Using PBE in SIESTA, the density of states near the Fermi level and work function were calculated for 13 films with (0001) faces, and these values make up the table below. These calculations start from crystal structures which had been relaxed with PBEsol beforehand.

| crystal | crystal structure | film | DOS within 0.2 eV of the Fermi level (states/eV per atom) | work function (eV) |
|---|---|---|---|---|
| Al(0001) | hcp | 11.7 Å | 0.4 | 3.9 |
| Ti3S4(0001) | P6_3/m | 8.4 Å | 0.8 | 4.3 |
| Ti2O3(0001) | R-3c | 4.6 Å | 0.6 | 3.1 |
| Ti(0001) | P6/mmm | 13.0 Å | 1.2 | 2.9 |
| Co(0001) | P6_3/mmc | 6.0 Å | 1.2 | 4.9 |
| Fe3Sn(0001) | P6_3/mmc | 8.5 Å | 0.8 | 4.3 |
| Zr4HfSe10(0001) | R-3m | 15.0 Å | 0.3 | 4.7 |
| TaGe2(0001) | P6_222 | 11.2 Å | 0.7 | 4.2 |
| Mo2As2O(0001) | R-3m | 6.3 Å | 1.0 | 4.5 |
| TaCo3(0001) | R-3m | 16.4 Å | 1.3 | 4.8 |
| Co3Si(0001) | P6_3/mmc | 5.9 Å | 1.8 | 4.8 |
| In3Ni2(0001) | P-3m1 | 15.9 Å | 0.4 | 4.0 |
| LaY(0001) | – | 11 Å, La at the surface | 1.7 | 2.3 |

For these crystals, the work function and the density of states near the Fermi level vary without any clear connection to each other. The 3 crystals that contain cobalt have a mean density of states near the Fermi level of 1.4 states/eV per atom, compared with 0.8 states/eV per atom for the rest.